# Distance to the site's neighbours and change in volume per atom of hafnium-doped crystals

The table below lists the distance to the site's neighbours and change in volume per atom of 8 hafnium-doped crystals, calculated with MACE-MPA-0 in MACE.

```
crystal    crystal structure                      defect  mean distance to neighbours (Å)  change in volume (%)
CdSnS3                   R32  Hf-doped, cell of 30 atoms                            2.569                  −0.4
AcN                 wurtzite  Hf-doped, cell of 36 atoms                            2.116                  −3.8
NbAs                  I4_1md  Hf-doped, cell of 36 atoms                            2.656                   0.7
Sc2C               CdI2 type  Hf-doped, cell of 27 atoms                            2.196                  −1.0
Zr3TiN4                Pm-3m  Hf-doped, cell of 32 atoms                            2.274                   0.8
Ba2ZrSnO6             P4/mmm  Hf-doped, cell of 40 atoms                            2.096                  −0.5
TaSi2                 P6_422  Hf-doped, cell of 27 atoms                            2.728                   1.1
NbP                   I4_1md  Hf-doped, cell of 36 atoms                            2.558                   0.7
```

On the whole, the distance to the site's neighbours tends to be larger where the change in volume per atom is larger. This does not hold for Hf-doped Zr3TiN4 and Hf-doped CdSnS3. Although Hf-doped Zr3TiN4 has a larger change in volume per atom, 0.8 % against −0.4 %, its distance to the site's neighbours of 2.274 Å is smaller than the 2.569 Å of Hf-doped CdSnS3. Hf-doped TaSi2 has the largest change in volume per atom in the table, 1.1 %, and Hf-doped AcN the smallest, −3.8 %.